### Results for copper-doped crystals: substitution energy, distance to the site's neighbours and change in volume per atom

Each of the 14 copper-doped crystals in the table has its substitution energy, distance to the site's neighbours and change in volume per atom listed, as calculated with PBEsol in VASP.

```
crystal    crystal structure                                                             defect  substitution energy (eV)  mean distance to neighbours (Å)  change in volume (%)
Cd2SeS                  P3m1                                         Cu-doped, cell of 36 atoms                       1.4                             2.37                 -1.99
V6GaSi                  Pm-3                                         Cu-doped, cell of 32 atoms                       1.2                             2.62                 -0.53
MgSnAs2                  R3m                                         Cu-doped, cell of 28 atoms                       1.3                             2.35                 -2.17
Al7Co                   P2/m                                         Cu-doped, cell of 32 atoms                      -0.2                             2.78                 -1.14
AlAg                    R-3m                                         Cu-doped, cell of 32 atoms                       0.0                             2.79                 -1.04
Li3NbS4                P-43m                                         Cu-doped, cell of 32 atoms                       1.4                             2.33                 -2.98
TiNiSi4               P4/mmm                                         Cu-doped, cell of 24 atoms                       1.5                             2.39                  0.64
Al2CoAg               P4/mmm  Cu-doped, −3% biaxial strain in the (001) plane, cell of 32 atoms                      -0.1                             2.76                 -1.21
SnPbSeS                  R3m                                         Cu-doped, cell of 28 atoms                       1.3                             2.74                 -1.92
Zr4Co7Si6              Im-3m                                         Cu-doped, cell of 34 atoms                       1.4                             2.57                  1.34
ZnHgS2                   R3m                                         Cu-doped, cell of 28 atoms                       1.5                             2.30                 -1.23
ZnSnO3                   R-3                                         Cu-doped, cell of 40 atoms                       2.5                             2.13                 -0.19
ZnS              zinc blende                                         Cu-doped, cell of 32 atoms                       1.7                             2.27                 -0.85
MgCd3S4                  R3m                                         Cu-doped, cell of 32 atoms                       3.3                             2.32                 -1.57
```

There is a tendency for the distance to the site's neighbours to be smaller in crystals whose substitution energy is higher. The tendency does not hold for Cu-doped TiNiSi4 and Cu-doped Li3NbS4. The substitution energy of Cu-doped TiNiSi4 is higher, at 1.5 eV against 1.4 eV, but its distance to the site's neighbours is larger: 2.39 Å against 2.33 Å. Averaged over the 3 crystals that contain aluminium, the distance to the site's neighbours is 2.78 Å, against 2.40 Å for the rest.

All defects here are neutral. Their energies are given for atoms exchanged with the pure elements.